Results for point defects in crystals that contain arsenic: distance to the site's neighbours and change in volume per atom

The table lists the distance to the site's neighbours and change in volume per atom of 12 point defects in crystals that contain arsenic, as calculated with PBEsol in the unnamed code.

| crystal | crystal structure | defect | mean distance to neighbours (Å) | change in volume (%) |
|---|---|---|---|---|
| Al4In3As4P3 | R3m | Ge-doped, cell of 56 atoms | 2.5352 | 0.389 |
| InAs | wurtzite | Cd-doped, cell of 36 atoms | 2.6165 | −0.265 |
| Ga2AsP | Cm | 11.1% Se, −0.75% biaxial strain in the (11-20) plane | 2.5182 | 0.501 |
| SnAs | rock salt | 12.5% Sb | 2.9424 | 2.653 |
| CdGeAs2 | I-42d | Al-doped, cell of 40 atoms | 2.4463 | −0.196 |
| ZnSnAs2 | I-42d | Pb-doped, cell of 32 atoms | 2.6995 | 0.651 |
| BeSnAsP | Cc | Al-doped, cell of 32 atoms | 2.3958 | 1.924 |
| In2AsP | P3m1 | 8.33% Si | 2.5586 | −0.355 |
| Al4Ga2As3P3 | P3m1 | Ge-doped, cell of 48 atoms | 2.4451 | 0.283 |
| BeCdGe2As4 | I-4 | In-doped, cell of 40 atoms | 2.6054 | 0.942 |
| Sr2As | I4/mmm | P-doped, cell of 30 atoms | 3.3037 | −0.550 |
| ZrPdAs | P-62m | Bi-doped, cell of 27 atoms | 2.8546 | 2.518 |

Of the listed crystals, SnAs with 12.5% Sb has the largest change in volume per atom, at 2.653 %, and P-doped Sr2As the smallest, at −0.550 %. The distance to the site's neighbours and the change in volume per atom do not appear to be related in any clear way here. The mean change in volume per atom is 1.743 % for the 3 crystals that contain tin and 0.363 % for all others.